# Crystals of space group Imm2 that contain arsenic: calculated shear modulus, maximum zone-centre phonon frequency without LO shift and density

Here are the shear modulus, maximum zone-centre phonon frequency without LO shift and density I calculated for 14 crystals of space group Imm2 that contain arsenic, using PET-MAD-S 1.6+D3(BJ) as implemented in UPET.

```json
[
  {"crystal": "Al4GaAs5", "shear modulus (GPa)": 40.3, "max. phonon at Γ, no LO shift (cm⁻¹)": 377.0, "density (g/cm³)": 4.1},
  {"crystal": "AlGa2Sb2As", "shear modulus (GPa)": 33.6, "max. phonon at Γ, no LO shift (cm⁻¹)": 349.6, "density (g/cm³)": 5.1},
  {"crystal": "Al3Sb2As", "shear modulus (GPa)": 31.7, "max. phonon at Γ, no LO shift (cm⁻¹)": 343.5, "density (g/cm³)": 4.1},
  {"crystal": "Ta2Nb4AsP5", "shear modulus (GPa)": 101.1, "max. phonon at Γ, no LO shift (cm⁻¹)": 370.1, "density (g/cm³)": 8.4},
  {"crystal": "Ga3SbAsP", "shear modulus (GPa)": 40.3, "max. phonon at Γ, no LO shift (cm⁻¹)": 340.1, "density (g/cm³)": 5.2},
  {"crystal": "In5As3P2", "shear modulus (GPa)": 26.1, "max. phonon at Γ, no LO shift (cm⁻¹)": 326.0, "density (g/cm³)": 5.3},
  {"crystal": "GaIn4As5", "shear modulus (GPa)": 27.6, "max. phonon at Γ, no LO shift (cm⁻¹)": 244.6, "density (g/cm³)": 5.6},
  {"crystal": "Al2Ga3Sb3As2", "shear modulus (GPa)": 33.6, "max. phonon at Γ, no LO shift (cm⁻¹)": 358.3, "density (g/cm³)": 5.0},
  {"crystal": "Al5As3P2", "shear modulus (GPa)": 43.2, "max. phonon at Γ, no LO shift (cm⁻¹)": 445.4, "density (g/cm³)": 3.2},
  {"crystal": "Al5SbAs3P", "shear modulus (GPa)": 38.1, "max. phonon at Γ, no LO shift (cm⁻¹)": 425.6, "density (g/cm³)": 3.7},
  {"crystal": "In3AsP2", "shear modulus (GPa)": 27.7, "max. phonon at Γ, no LO shift (cm⁻¹)": 325.7, "density (g/cm³)": 5.1},
  {"crystal": "Al3SbAsP", "shear modulus (GPa)": 36.9, "max. phonon at Γ, no LO shift (cm⁻¹)": 407.5, "density (g/cm³)": 3.6},
  {"crystal": "Al3SbAs2", "shear modulus (GPa)": 35.1, "max. phonon at Γ, no LO shift (cm⁻¹)": 355.4, "density (g/cm³)": 4.0},
  {"crystal": "In3SbAsP", "shear modulus (GPa)": 25.0, "max. phonon at Γ, no LO shift (cm⁻¹)": 292.5, "density (g/cm³)": 5.4}
]
```

The shear modulus and the maximum zone-centre phonon frequency without LO shift broadly go together here, so that a higher shear modulus usually comes with a higher maximum zone-centre phonon frequency without LO shift. Ga3SbAsP and Al2Ga3Sb3As2 go against the trend. With a shear modulus of 40.3 GPa, Ga3SbAsP lies above Al2Ga3Sb3As2 at 33.6 GPa, while its maximum zone-centre phonon frequency without LO shift is lower, at 340.1 cm⁻¹ against 358.3 cm⁻¹. Ta2Nb4AsP5 is likewise out of line when set next to Al5SbAs3P. It has the higher shear modulus of the two (101.1 GPa, against 38.1 GPa for Al5SbAs3P), while its maximum zone-centre phonon frequency without LO shift of 370.1 cm⁻¹ is lower than the 425.6 cm⁻¹ found for Al5SbAs3P. The shear modulus ranges from 25.0 GPa for In3SbAsP up to 101.1 GPa for Ta2Nb4AsP5. A similar shear modulus does not guarantee a similar maximum zone-centre phonon frequency without LO shift: GaIn4As5 and In3AsP2 have shear moduli of 27.6 GPa and 27.7 GPa but maximum zone-centre phonon frequencies without LO shift of 244.6 cm⁻¹ and 325.7 cm⁻¹. Stepping down the group for the one element that changes does not move the shear modulus consistently either way, as the series Al3SbAsP 36.9 GPa, Ga3SbAsP 40.3 GPa, In3SbAsP 25.0 GPa shows.